For 9 films with (100) faces we calculated the mean nearest-neighbour distance and surface energy with MACE-MPA-0, using MACE 0.3.16. The results are collected in the table below.

```json
[
  {"crystal": "Na4PdPtAs4(100)", "crystal structure": "C2/m", "film": "13.6 Å", "mean nearest-neighbour distance (Å)": 2.73, "surface energy (J/m²)": 0.267},
  {"crystal": "In3SbTe2(100)", "crystal structure": "Immm", "film": "6.5 Å", "mean nearest-neighbour distance (Å)": 2.97, "surface energy (J/m²)": 0.276},
  {"crystal": "Cd3Se2S(100)", "crystal structure": "Imm2", "film": "6.5 Å", "mean nearest-neighbour distance (Å)": 2.57, "surface energy (J/m²)": 0.308},
  {"crystal": "LiBeAs(100)", "crystal structure": "P4/nmm", "film": "11.2 Å", "mean nearest-neighbour distance (Å)": 2.39, "surface energy (J/m²)": 0.629},
  {"crystal": "AlGa2P3(100)", "crystal structure": "I-4m2", "film": "5.8 Å", "mean nearest-neighbour distance (Å)": 2.34, "surface energy (J/m²)": 0.766},
  {"crystal": "HfTiO4(100)", "crystal structure": "C2/m", "film": "5.1 Å", "mean nearest-neighbour distance (Å)": 1.96, "surface energy (J/m²)": 0.888},
  {"crystal": "BaSrHf2O6(100)", "crystal structure": "I-42m", "film": "5.9 Å", "mean nearest-neighbour distance (Å)": 2.11, "surface energy (J/m²)": 0.974},
  {"crystal": "TiSiO4(100)", "crystal structure": "Pmn2_1", "film": "4.2 Å", "mean nearest-neighbour distance (Å)": 1.73, "surface energy (J/m²)": 1.615},
  {"crystal": "HfSi(100)", "crystal structure": "Pnma", "film": "10.2 Å", "mean nearest-neighbour distance (Å)": 2.54, "surface energy (J/m²)": 2.282}
]
```

The largest mean nearest-neighbour distance in the table belongs to In3SbTe2(100), and the smallest mean nearest-neighbour distance belongs to TiSiO4(100). The table shows an inverse tendency between mean nearest-neighbour distance and surface energy. A larger mean nearest-neighbour distance mostly comes with a lower surface energy.

HfSi(100) and HfTiO4(100) go against this tendency. The mean nearest-neighbour distance of HfSi(100) (2.54 Å) is larger than that of HfTiO4(100) (1.96 Å), yet its surface energy (2.282 J/m²) is higher than the surface energy of HfTiO4(100) (0.888 J/m²). With almost equal mean nearest-neighbour distance, 2.57 Å for Cd3Se2S(100) and 2.54 Å for HfSi(100), the two crystals still differ clearly in surface energy, at 0.308 J/m² and 2.282 J/m².